# Notes on band gap and formation energy of crystals that contain oxygen

This table holds the band gap and formation energy of 14 crystals that contain oxygen, calculated with PBEsol in VASP.

```
crystal              band gap (eV)  formation energy (eV/atom)
NbW3O8 (Cmmm)                  0.0                      -2.159
VPO4 (Cmmm)                    0.0                      -2.143
NaGa2CuO4 (P-6m2)              0.0                      -1.511
Ga3O4 (Fd-3m)                  0.0                      -1.713
YAgTeO (P3m1)                  0.0                      -1.400
MgMnPtO4 (Imma)                0.0                      -1.438
Ce2CuO4 (I4/mmm)               0.0                      -2.768
La2Ti2SeO5 (P4/mmm)            0.0                      -2.898
RbNb2O5 (Cmmm)                 0.0                      -2.612
LiCo2O3 (C2/c)                 0.0                      -1.223
ZnSn3O4 (Pm-3m)                0.0                      -0.878
Rb2CuAuO2 (C2/m)               1.2                      -0.902
ZrGe2SnO6 (I4mm)               1.6                      -1.807
CaLiSnHO4 (P2_1)               2.6                      -2.005
```

The formation energy and the band gap do not appear to be related in any clear way here. I get the highest formation energy for ZnSn3O4, at -0.878 eV/atom, and the lowest formation energy for La2Ti2SeO5, at -2.898 eV/atom.